## Calculated mean nearest-neighbour distance and density for crystals that contain gallium

We now look at 14 crystals that contain gallium. Their mean nearest-neighbour distance and density, as given below, come from MACE-MPA-0 calculations carried out in MACE 0.3.16.

```
crystal      structure  mean nearest-neighbour distance (Å)  density (g/cm³)
GaInAs2          I-42d                                2.550              5.2
Sc2AlGaSiO8         Cm                                1.883              4.1
GaSb         CsCl type                                3.104              6.9
Ga2O3            P-3m1                                1.963              5.5
Ga2AsP              Cm                                2.411              4.6
GaIn2N3          I-4m2                                2.089              6.5
Ga2CdTe4           I-4                                2.702              5.3
ScGa3Cu4O8       P-3m1                                1.914              5.5
Ga6InAs7           R3m                                2.496              5.1
AlGa                Cm                                2.870              4.7
AlGa2InAs4       P-4m2                                2.514              4.8
GaInCu2Te4         I-4                                2.643              5.7
Mn2GaInNi4        R-3m                                2.487              8.3
YSc2Ga2InN6         C2                                2.175              6.1
```

If we compare the density with the mean nearest-neighbour distance, no consistent pattern appears for these crystals.